### Calculated net spin moments per atom of crystals of space group P3m1

This entry covers 8 crystals of space group P3m1. Their net spin moments per atom were calculated with optB88-vdW, using SIESTA. All calculations start from structures that had been relaxed with LDA. The mean atomic mass needs no calculation. The formula fixes it.

| crystal | net moment per atom (μB) | mean atomic mass (u) |
|---|---|---|
| MnCdO2 | 1.21 | 50 |
| SrMn2BiSb | 0.00 | 106 |
| CaMn2BiSb | 0.00 | 96 |
| MnCd2NiO4 | 0.84 | 50 |
| CdNiO2 | 0.50 | 51 |
| LaMn2BiSb | 0.03 | 116 |
| BaMn2BiSb | 0.00 | 116 |
| MgMn2BiSb | 0.05 | 93 |

Where the net spin moment per atom is larger, the mean atomic mass is mostly lower. Compare LaMn2BiSb with CaMn2BiSb. The net spin moment per atom of LaMn2BiSb is larger, at 0.03 μB versus 0.00 μB. Its mean atomic mass, at 116 u versus 96 u, is higher all the same. The 3 crystals that contain cadmium have a mean net spin moment per atom of 0.85 μB. The others have a mean of 0.02 μB.